# Point defects in crystals that contain cadmium: gap between filled and empty levels and outward shift of the neighbours

We calculated the gap between filled and empty levels and outward shift of the neighbours of 9 point defects in crystals that contain cadmium with r2SCAN, using the unnamed code, and collect the values below.

\begin{tabular}{lrrrr}
\hline
crystal & crystal structure & defect & gap between filled and empty levels (eV) & mean outward shift of neighbours (Å) \\
\hline
ZnCdC2O6 & R-3 & O vacancy, cell of 39 atoms & 3.41 & -0.11 \\
Mg3Cd3Te2S4 & Pm & S vacancy (next to 3 Cd and 1 Mg), cell of 23 atoms & 0.99 & -0.16 \\
MgZn3Cd2O6 & Cm & Cd-on-Zn antisite (site 1 of 3), cell of 36 atoms & 0.88 & 0.18 \\
HgCdTe2 & Cm & Te vacancy (site 6 of 6), cell of 35 atoms & 0.72 & -0.22 \\
Zn3CdAs8 & C222 & Cd-on-Zn antisite (site 2 of 2), cell of 24 atoms & 0.67 & 0.12 \\
ZnCdHg2Te4 & I-4 & Zn-on-Hg antisite (site 2 of 2), cell of 32 atoms & 0.49 & -0.15 \\
Na3Li3CdBr8 & C2/m & Cd-on-Na antisite (site 1 of 2), cell of 30 atoms & 0.00 & 0.07 \\
BaCdPF & P4/nmm & F vacancy, cell of 31 atoms & 0.00 & 0.11 \\
CdPbAs2 & I-42d & As-on-Cd antisite, cell of 32 atoms & 0.00 & -0.13 \\
\hline
\end{tabular}

The outward shift of the neighbours spans from -0.22 Å for the Te vacancy in HgCdTe2 to 0.18 Å for the Cd-on-Zn antisite in MgZn3Cd2O6. We find no clear link between the outward shift of the neighbours and the gap between filled and empty levels for this set of crystals.